The bulk modulus and shear modulus given here for 7 crystals of space group P-6m2 were obtained by calculation, using SevenNet-0+D3(BJ) as implemented in SevenNet.

```
crystal     bulk modulus (GPa)  shear modulus (GPa)
AlGaIn2O6                181.8                70.95
Y2GaInO6                 155.9                56.34
GaTlBi2O6                130.4                29.99
AlGaIn2S6                 77.1                18.32
AlGaIn2Se6                61.6                 7.08
Ga2SeS                    27.1                13.40
GaInTe2                   25.2                 8.59
```

There is a tendency, with some exceptions, for the bulk modulus to be higher in crystals where the shear modulus is higher. Ga2SeS and AlGaIn2Se6 go against this tendency. The shear modulus of Ga2SeS (13.40 GPa) is higher than that of AlGaIn2Se6 (7.08 GPa), yet its bulk modulus (27.1 GPa) is lower than the bulk modulus of AlGaIn2Se6 (61.6 GPa). The shear modulus ranges from 7.08 GPa for AlGaIn2Se6 to 70.95 GPa for AlGaIn2O6.